Calculations with PBE in VASP gave volume per atom, formation energy and maximum atomic spin moment for 8 crystals of space group Immm that contain phosphorus. The table collects the results. The mean atomic mass is not a calculated result. It follows from the formula.

| crystal | mean atomic mass (u) | volume per atom (Å³) | formation energy (eV/atom) | max. spin moment of an atom (μB) |
|---|---|---|---|---|
| Sc5Ni4Si2P4 | 43 | 14.83 | -0.98 | 0.2 |
| Sr3Fe2Ni4P6 | 53 | 16.93 | -0.80 | 1.2 |
| SrNi2P2 | 53 | 16.48 | -0.80 | 0.0 |
| Ba2SrNi6P6 | 60 | 17.95 | -0.80 | 0.0 |
| Sr3Co6Ge4P2 | 65 | 17.30 | -0.57 | 0.3 |
| Sr3Ni6As4P2 | 65 | 17.51 | -0.71 | 0.0 |
| Ba3Ni4P4 | 70 | 22.89 | -0.65 | 0.0 |
| Sr3Ni6Sb4P2 | 78 | 19.50 | -0.62 | 0.0 |

The volume per atom and the mean atomic mass tend to rise together in this table. The tendency fails for Ba2SrNi6P6 and Sr3Co6Ge4P2. The volume per atom is 17.95 Å³ for Ba2SrNi6P6 and 17.30 Å³ for Sr3Co6Ge4P2. The mean atomic mass is 60 u for Ba2SrNi6P6 and 65 u for Sr3Co6Ge4P2, so that of Ba2SrNi6P6 is lower. Of the crystals in the table, Ba3Ni4P4 has the largest volume per atom, at 22.89 Å³. The smallest volume per atom belongs to Sc5Ni4Si2P4, at 14.83 Å³.